For 6 crystals that contain sulfur, formation energy, maximum zone-centre phonon frequency without LO shift and minimum optical phonon frequency were computed with PET-OMat-S, using UPET, and are collected below.

```
crystal             formation energy (eV/atom)  max. phonon at Γ, no LO shift (cm⁻¹)  min. optical phonon at Γ (cm⁻¹)
LaLuS3 (P3m1)                            -2.02                                   279                             62.7
BaCa7Zn4S12 (Pm)                         -1.61                                   339                             40.6
Cd2HgSeS2 (Imm2)                         -0.47                                   262                             31.1
Hg3Pb2SeS4 (Imm2)                        -0.22                                   235                            -30.1
ZnCoSn2S4 (P4/mmm)                       -0.16                                   449                           -124.0
CoHS2 (Cmcm)                             -0.24                                  1119                           -821.8
```

Range of formation energy: from -2.02 eV/atom for LaLuS3 up to -0.16 eV/atom for ZnCoSn2S4. Set side by side, formation energy and minimum optical phonon frequency mostly run against each other, a higher formation energy going with a lower minimum optical phonon frequency. Not every pair follows the tendency. The formation energy of Hg3Pb2SeS4 is higher than that of CoHS2 (-0.22 eV/atom versus -0.24 eV/atom), while its minimum optical phonon frequency of -30.1 cm⁻¹ is higher than the -821.8 cm⁻¹ of CoHS2.

Where the table lists a negative phonon frequency, read it as imaginary. Such a mode means that this form of the structure is not stable. These calculations do not show whether all of these crystals can be made. Some exist only on paper.